### Change in volume per atom and distance to the site's neighbours of point defects in crystals that contain indium

For 11 point defects in crystals that contain indium, the change in volume per atom and distance to the site's neighbours given below were obtained from PET-MAD-S 1.6+D3(BJ) calculations performed with UPET 0.3.1.

```json
[
  {"crystal": "Ga5InAs3P3", "crystal structure": "Cm", "defect": "11.1% S", "change in volume (%)": 0.32, "mean distance to neighbours (Å)": 2.49},
  {"crystal": "AlIn5As6", "crystal structure": "Cm", "defect": "8.33% Sn", "change in volume (%)": 2.11, "mean distance to neighbours (Å)": 2.70},
  {"crystal": "Y3Al2GaIn2N8", "crystal structure": "Cm", "defect": "Ca-doped, cell of 32 atoms", "change in volume (%)": -0.56, "mean distance to neighbours (Å)": 2.37},
  {"crystal": "Sc3In2N5", "crystal structure": "R-3m", "defect": "20% S", "change in volume (%)": 11.26, "mean distance to neighbours (Å)": 2.64},
  {"crystal": "GaIn4Sb3As2", "crystal structure": "Cm", "defect": "Pb-doped, cell of 30 atoms", "change in volume (%)": 1.08, "mean distance to neighbours (Å)": 2.85},
  {"crystal": "InBP2", "crystal structure": "P-4m2", "defect": "Zn-doped, cell of 32 atoms", "change in volume (%)": -2.09, "mean distance to neighbours (Å)": 2.34},
  {"crystal": "InAgSe2", "crystal structure": "I-42d", "defect": "Zn-doped, cell of 32 atoms", "change in volume (%)": -1.85, "mean distance to neighbours (Å)": 2.43},
  {"crystal": "In3AsP2", "crystal structure": "Pmm2", "defect": "Ge-doped, cell of 24 atoms", "change in volume (%)": 0.20, "mean distance to neighbours (Å)": 2.57},
  {"crystal": "GaIn2As3", "crystal structure": "I-4m2", "defect": "25% Sn", "change in volume (%)": 1.44, "mean distance to neighbours (Å)": 2.62},
  {"crystal": "Ga2In4As3P3", "crystal structure": "P3m1", "defect": "11.1% Se", "change in volume (%)": 1.31, "mean distance to neighbours (Å)": 2.69},
  {"crystal": "AlGaIn2Sb4", "crystal structure": "Cm", "defect": "Hg-doped, cell of 32 atoms", "change in volume (%)": 0.84, "mean distance to neighbours (Å)": 2.77}
]
```

There is a tendency for the distance to the site's neighbours to increase along with the change in volume per atom: crystals with a larger change in volume per atom mostly have a larger distance to the site's neighbours. An exception is Sc3In2N5 with 20% S: its change in volume per atom (11.26 %) is larger than that of Pb-doped GaIn4Sb3As2 (1.08 %), yet its distance to the site's neighbours (2.64 Å) is smaller than that of Pb-doped GaIn4Sb3As2 (2.85 Å). The largest change in volume per atom in the table is that of Sc3In2N5 with 20% S, at 11.26 %, whereas Zn-doped InBP2, at -2.09 %, has the smallest.